Using r2SCAN as implemented in VASP 6.6.1, we computed the net spin moments per atom of 11 crystals of space group F-43m, and the table shows them side by side. The mean atomic mass column is read off the formula, not computed in the runs.

| crystal | mean atomic mass (u) | net moment per atom (μB) |
|---|---|---|
| SrMgZrVO6 | 35.01 | 0.100 |
| BaSrNiWO6 | 56.35 | 0.200 |
| CoNi2Mo | 68.07 | 0.453 |
| SrFePbBiO6 | 65.56 | 0.491 |
| KLaTaFeO6 | 51.08 | 0.500 |
| CsLaTaFeO6 | 60.46 | 0.500 |
| TiNbCo4 | 62.75 | 0.890 |
| MnNiRhSi | 61.16 | 1.210 |
| MnNiRhGe | 72.29 | 1.224 |
| MnNiRhSn | 83.81 | 1.238 |
| MnNiRhPb | 105.94 | 1.249 |

The largest net spin moment per atom in the table belongs to MnNiRhPb, at 1.249 μB, and the smallest net spin moment per atom to SrMgZrVO6, at 0.100 μB. Crystals with a higher mean atomic mass tend to have a larger net spin moment per atom as well. The rule does not hold for every pair. CoNi2Mo has a higher mean atomic mass than MnNiRhSi (68.07 u against 61.16 u), yet a smaller net spin moment per atom (0.453 μB against 1.210 μB). Whether every crystal here can actually be made is a question these calculations cannot answer, and some are known only on paper.